The table lists the layer spacing, effective electron mass, energy above the bulk and band gap of 7 sheets that contain selenium, calculated with r2SCAN+rVV10 in VASP 6.6.1.

```
crystal,form,layer spacing (Å),electron mass (mₑ),energy above the bulk (J/m²),band gap (eV)
Mo2SeS3,2 layers,6.449,0.546,0.4,1.367
SnSeS,2 layers,6.132,0.342,0.3,1.107
WSeS,2 layers,6.446,0.325,0.4,1.091
SiSeS,2 layers,6.059,0.257,0.3,0.794
InSe,2 layers,8.502,0.171,0.2,1.512
GeSn2Se3S3,2 layers,6.098,0.346,0.3,0.693
MoSe2,3 layers,6.567,0.643,0.4,1.171
```

Crystals with a larger band gap tend to have a larger layer spacing as well, though not without exceptions. The tendency does not hold for Mo2SeS3 compared with MoSe2. With band gap values of 1.367 eV and 1.171 eV, their layer spacings are 6.449 Å and 6.567 Å, so the layer spacing of Mo2SeS3 is smaller.